**Band gap and ionisation energy for a set of films with (010) faces**

This entry collects calculated values of the band gap and ionisation energy for 8 films with (010) faces. All calculations were carried out in GPAW at the SCAN level. The crystal structures had been relaxed with PBE before these calculations were performed.

| crystal | crystal structure | film | band gap (eV) | ionisation energy (eV) |
|---|---|---|---|---|
| YF3(010) | Pnma | 6.9 Å | 7.79 | 9.6 |
| Ga3AlAs4(010) | Cm | 8.1 Å | 1.65 | 5.5 |
| Al2GaAs2P(010) | Imm2 | 12.0 Å | 1.43 | 5.5 |
| AlGa4P5(010) | Imm2 | 9.7 Å | 1.27 | 5.7 |
| Ga3AsP2(010) | Imm2 | 17.8 Å | 1.20 | 5.4 |
| Al3GaAs3P(010) | Cm | 6.0 Å | 0.58 | 5.6 |
| GaIn2SbAs2(010) | Imm2 | 6.5 Å | 0.43 | 4.7 |
| Ga3Sb2P(010) | Imm2 | 12.7 Å | 0.35 | 4.7 |

A tendency can be seen for the ionisation energy to be higher in those crystals whose band gap is larger. The tendency does not hold for Ga3AlAs4(010) and AlGa4P5(010). With a band gap of 1.65 eV, Ga3AlAs4(010) exceeds AlGa4P5(010) (1.27 eV) in this respect, but its ionisation energy of 5.5 eV is lower than that of AlGa4P5(010), which is 5.7 eV. Among the crystals listed, YF3(010) has the largest band gap, at 7.79 eV, and Ga3Sb2P(010) the smallest, at 0.35 eV. Separating the 5 crystals that contain phosphorus from the others gives mean band gap values of 0.97 eV and 3.29 eV respectively.